# Calculated density, Young's modulus, maximum zone-centre phonon frequency without LO shift and volume per atom of crystals that contain strontium

We report the density, Young's modulus, maximum zone-centre phonon frequency without LO shift and volume per atom of 9 crystals that contain strontium, calculated at the SevenNet-0 level with SevenNet.

| crystal | density (g/cm³) | Young's modulus (GPa) | max. phonon at Γ, no LO shift (cm⁻¹) | volume per atom (Å³) |
|---|---|---|---|---|
| BaSr2Hf3O9 (P-3m1) | 7.619 | 237.8 | 795.34 | 14.415 |
| SrCaRu2O6 (Imm2) | 5.788 | 106.8 | 536.96 | 12.218 |
| BaSrTiNbO6 (F-43m) | 5.735 | 205.5 | 643.90 | 13.370 |
| BaSrZr2O6 (Pmm2) | 5.523 | 191.1 | 733.75 | 15.135 |
| Sr3HfF10 (Pmmm) | 5.391 | 81.4 | 524.72 | 13.889 |
| Sr2TiCrO6 (P4/mmm) | 5.150 | 171.2 | 522.81 | 11.965 |
| KSrNb2O6 (P4/mmm) | 5.034 | 215.3 | 655.62 | 13.475 |
| Sr5Zr3Si8 (C2) | 4.068 | 71.8 | 371.80 | 23.888 |
| Cs2Sr2BrCl5 (I4/mmm) | 3.011 | 24.8 | 241.82 | 38.507 |

Crystals with a higher maximum zone-centre phonon frequency without LO shift tend to have a higher Young's modulus as well. For SrCaRu2O6 and Sr2TiCrO6, the trend is reversed: 536.96 cm⁻¹ against 522.81 cm⁻¹ in maximum zone-centre phonon frequency without LO shift, but 106.8 GPa against 171.2 GPa in Young's modulus, so the Young's modulus of SrCaRu2O6 is lower. Across the set, Young's modulus spans 24.8 GPa (Cs2Sr2BrCl5) to 237.8 GPa (BaSr2Hf3O9). With a maximum zone-centre phonon frequency without LO shift of 524.72 cm⁻¹, Sr3HfF10 is close to Sr2TiCrO6 (522.81 cm⁻¹). Their Young's moduli, however, are 81.4 GPa and 171.2 GPa. As with any such calculation, the results leave open whether all of these crystals can be made. Several exist only on paper.